For 12 crystals of four elements, we calculated the band gaps with LDA, running Quantum ESPRESSO 7.5. Here is what came out. For the geometry, we relied on structures relaxed earlier with PBEsol. We did not calculate the mean atomic mass. It is simply worked out from the formula.

| crystal | mean atomic mass (u) | band gap (eV) |
|---|---|---|
| Ga2In2GeTe5 (R3m) | 108.0 | 0.00 |
| TiCo6SiGe5 (P6mm) | 61.0 | 0.00 |
| TaAlN2O (C2/m) | 50.4 | 1.21 |
| ScMnCoMo (P4mm) | 63.7 | 0.00 |
| BaLi2Ta2O7 (I4/mmm) | 52.1 | 2.13 |
| CaCdS2O8 (Amm2) | 28.7 | 3.40 |
| AlGa2In3N6 (P31m) | 49.6 | 0.58 |
| HfSi2SnO8 (Pm) | 40.1 | 2.31 |
| NbW2CN2 (P-6m2) | 83.4 | 0.00 |
| CaTiSiO5 (C2/c) | 24.5 | 3.03 |
| Mg3ScGaO6 (R3m) | 25.8 | 2.72 |
| CdCuSn2O6 (R3) | 50.9 | 0.00 |

On the whole, the mean atomic mass goes down as the band gap goes up, although some crystals may not fit the trend. A case that breaks the pattern is BaLi2Ta2O7 next to AlGa2In3N6. Its band gap is larger, 2.13 eV compared with 0.58 eV, and still its mean atomic mass is higher, 52.1 u compared with 49.6 u. For the 7 crystals that contain oxygen, the band gap comes to 2.11 eV on average, against 0.12 eV for the remaining ones.